## Comparing crystals of space group P-62m that contain boron by formation energy, density of states at the Fermi level, volume per atom and lattice parameter c

The table below lists the formation energy, density of states at the Fermi level, volume per atom and lattice parameter c of 6 crystals of space group P-62m that contain boron, all calculated with r2SCAN in the unnamed code.

```
crystal  formation energy (eV/atom)  DOS at the Fermi level (states/eV per atom)  volume per atom (Å³)  c (Å)
Ni6Pb2B                       0.076                                        0.491                13.193   3.18
Ti6Si2B                      −0.706                                        0.524                14.581   3.30
Mg6Si2B                       0.030                                        0.167                17.623   3.71
Ga2Ni6B                      −0.293                                        0.622                10.582   2.74
Ni6Sn2B                      −0.129                                        0.456                12.296   3.06
Ta6Si2B                      −0.485                                        0.891                15.348   3.35
```

A quick scan shows that the volume per atom ranges from 10.582 Å³ for Ga2Ni6B up to 17.623 Å³ for Mg6Si2B. Sorting the table by volume per atom puts the crystals in precisely the order you get by sorting by lattice parameter c.